# Band gaps in crystals of space group R32

Below are band gaps for 12 crystals of space group R32. The values come from PBE calculations run in CP2K 2026.2. No calculation went into the mean atomic mass. It is taken from the formula.

```
crystal    mean atomic mass (u)  band gap (eV)
TiAl2PbO6                 40.50            0.8
KLiNb2S6                  42.42            0.0
CeAl2PbO6                 49.73            0.3
PbTiO3                    60.61            0.5
Hf2ZnHgO6                 71.89            1.8
Hf3W3Sb2                 166.31            0.0
AlInS3                    47.60            1.2
BaAl2PbO6                 49.45            0.0
LaLu2YO6                  67.38            3.5
LaSc2SbO6                 44.66            1.1
LuAl2BiO6                 53.39            2.4
NaLiTa2O6                 48.78            3.0
```

With mean atomic mass values of 49.73 u and 48.78 u, CeAl2PbO6 and NaLiTa2O6 are almost alike. In band gap they are not: 0.3 eV against 3.0 eV. Here the band gap varies without a clear connection to the mean atomic mass. Of the crystals listed, 4 contain lead. For them the band gap averages 0.4 eV. The remaining crystals average 1.6 eV.